### Data set: band gap, electron affinity and mean nearest-neighbour distance of films that contain tellurium

The table below covers 7 films that contain tellurium and gives the band gap, electron affinity and mean nearest-neighbour distance of each. PBEsol calculations in VASP 6.6.1 supply every value.

| crystal | crystal structure | film | band gap (eV) | electron affinity (eV) | mean nearest-neighbour distance (Å) |
|---|---|---|---|---|---|
| BaTe(110) | rock salt | 14.7 Å | 1.25 | 2.72 | 3.399 |
| MgCdHgTe3(010) | Imm2 | 6.9 Å | 1.35 | 3.87 | 2.765 |
| HgCdTe2(11-20) | P3m1 | 4.6 Å | 1.93 | 3.44 | 2.732 |
| MgTe(11-20) | wurtzite | 4.6 Å | 2.98 | 3.06 | 2.729 |
| Te8S(100) | C2 | 7.4 Å | 0.78 | 4.06 | 2.703 |
| Zn3Hg2Te5(100) | I-4m2 | 6.6 Å | 0.97 | 3.95 | 2.654 |
| Cd3Te2S(10-10) | – | 12 Å, S at the surface | 1.02 | 4.50 | 2.639 |

MgTe(11-20) has the largest band gap in the table, at 2.98 eV, and Te8S(100) has the smallest, at 0.78 eV. Crystals with a larger band gap mostly have a smaller electron affinity. Compare HgCdTe2(11-20) with BaTe(110): HgCdTe2(11-20) has a larger band gap (1.93 eV against 1.25 eV), and still its electron affinity is larger (3.44 eV against 2.72 eV).